Calculated Young's modulus, bulk modulus and mean nearest-neighbour distance of crystals of space group P2/m

The table below lists the Young's modulus, bulk modulus and mean nearest-neighbour distance of 13 crystals of space group P2/m, all calculated with SevenNet-0 in SevenNet.

| crystal | Young's modulus (GPa) | bulk modulus (GPa) | mean nearest-neighbour distance (Å) |
|---|---|---|---|
| TaNb3S8 | 57.9 | 44.67 | 2.40 |
| TaNb3Se8 | 84.5 | 45.57 | 2.58 |
| Mn3ZnF8 | 72.3 | 82.25 | 2.12 |
| Cu2AgPt | 117.3 | 148.28 | 2.68 |
| Mg3ZnCdO5 | 160.8 | 151.62 | 2.15 |
| AlGaCu2O4 | 154.3 | 163.06 | 1.90 |
| Co3Cu5 | 127.2 | 163.58 | 2.48 |
| FeCo3Ni4 | 156.8 | 170.86 | 2.47 |
| TiTa7 | 29.9 | 181.61 | 2.84 |
| Co3PdIr | 180.4 | 195.44 | 2.50 |
| TaNb3O8 | 180.9 | 198.25 | 2.01 |
| SiGe2SnO8 | 298.1 | 220.61 | 1.88 |
| ZrHfNb2N4 | 181.6 | 256.71 | 2.23 |

If you plot the Young's modulus against the bulk modulus, most points follow a rising trend, so a higher bulk modulus usually means a higher Young's modulus. Contrary to this tendency, TiTa7 has a higher bulk modulus than Cu2AgPt (181.61 GPa against 148.28 GPa), while its Young's modulus is lower (29.9 GPa against 117.3 GPa).

Likewise, the Young's modulus of Co3Cu5, 127.2 GPa, is lower than that of Mg3ZnCdO5, 160.8 GPa, even though the bulk modulus of Co3Cu5 is higher (163.58 GPa versus 151.62 GPa). The Young's modulus ranges from 29.9 GPa for TiTa7 up to 298.1 GPa for SiGe2SnO8. These results do not establish that every crystal listed can be made, and some of them exist only on paper.